Here you find 20 point defects in crystals that contain silicon with their outward shift of the neighbours and maximum shift of a host atom, all calculated with PET-MAD-S 1.6 using UPET.

| crystal | crystal structure | defect | mean outward shift of neighbours (Å) | max. shift of a host atom (Å) |
|---|---|---|---|---|
| Si7Sn | Pm | Si vacancy (site 2 of 7), −1% biaxial strain in the (001) plane, cell of 31 atoms | −0.571 | 2.12 |
| Si2GeSn | P-4m2 | Si-on-Sn antisite, cell of 32 atoms | −0.183 | 0.18 |
| Ta3NbSi4C8 | P3m1 | C vacancy (site 1 of 8), cell of 47 atoms | −0.170 | 0.19 |
| Si4GeC | Imm2 | Si-on-Ge antisite, cell of 30 atoms | −0.080 | 0.09 |
| BaMg4Si3 | P4/mmm | Si vacancy (8-fold site), cell of 31 atoms | −0.054 | 0.05 |
| HfPtSi | Pnma | Si-on-Pt antisite, cell of 24 atoms | −0.022 | 0.16 |
| ZrHfSi2 | Pmn2_1 | Si vacancy (next to 4 Hf, 2 Si and 3 Zr), cell of 31 atoms | −0.018 | 0.09 |
| WSi2 | I4/mmm | W vacancy, cell of 26 atoms | −0.018 | 0.03 |
| V3Si | Pm-3n | V vacancy, cell of 31 atoms | 0.001 | 0.16 |
| WSiGe | I4mm | Ge-on-Si antisite, −1% biaxial strain in the (001) plane, cell of 27 atoms | 0.017 | 0.02 |
| HfPtSi2 | Pmn2_1 | Si-on-Pt antisite, cell of 32 atoms | 0.032 | 0.15 |
| Si13Ge | Cm | Ge-on-Si antisite (site 1 of 13), cell of 42 atoms | 0.040 | 0.04 |
| Si7Ge3 | Cm | Ge-on-Si antisite (site 4 of 7), cell of 30 atoms | 0.040 | 0.04 |
| SiGe | Cm | Ge-on-Si antisite (site 2 of 6), cell of 36 atoms | 0.043 | 0.04 |
| Si2GeC | P-4m2 | Ge-on-Si antisite (next to 2 C), cell of 32 atoms | 0.060 | 0.08 |
| SnGeSiC | P3m1 | Sn-on-Si antisite, cell of 36 atoms | 0.176 | 0.22 |
| SiC | P6_3mc | Si vacancy (site 2 of 3), cell of 47 atoms | 0.226 | 0.25 |
| Si3C | P-4m2 | Si vacancy (next to 2 C), cell of 31 atoms | 0.305 | 0.48 |
| SiTe2 | – | Te vacancy, sheet, cell of 35 atoms | 0.312 | 0.31 |
| Si6SnC | R3m | C vacancy, cell of 31 atoms | 0.419 | 1.66 |

Outward shift of the neighbours does not follow maximum shift of a host atom here in any way I can make out. The largest maximum shift of a host atom in the table belongs to the Si vacancy in Si7Sn (2.12 Å), the smallest to the Ge-on-Si antisite in WSiGe (0.02 Å). Averaged over the 4 crystals that contain tin, the maximum shift of a host atom is 1.04 Å, against 0.14 Å for the rest.